## Volume per atom and density calculated for crystals of space group P6/mmm that contain magnesium

Calculated values of the volume per atom and density are reported for 10 crystals of space group P6/mmm that contain magnesium. GPAW 26.7.0 was used throughout, with PBEsol as the method.

```
crystal   volume per atom (Å³)  density (g/cm³)
Mg2MoB6                   9.14              4.2
CaMg2                    28.10              1.7
Mg2WB6                    9.15              6.0
Mg2ReB6                   9.06              6.1
Mg2CrB6                   8.78              3.5
MgGa6Co6                 12.97              7.8
YMg3Si2                  20.17              3.0
MgCo6Ge6                 12.73              8.2
MgB2                      9.48              2.7
MgCdC12                  11.83              2.8
```

The smallest volume per atom is obtained for Mg2CrB6, with 8.78 Å³, and the largest for CaMg2, with 28.10 Å³. When the density is compared with the volume per atom, no clear pattern emerges. Here the density is calculated by dividing the mean atomic mass in u by the volume per atom in Å³ and multiplying the result by 1.6605, which gives the value in g/cm³.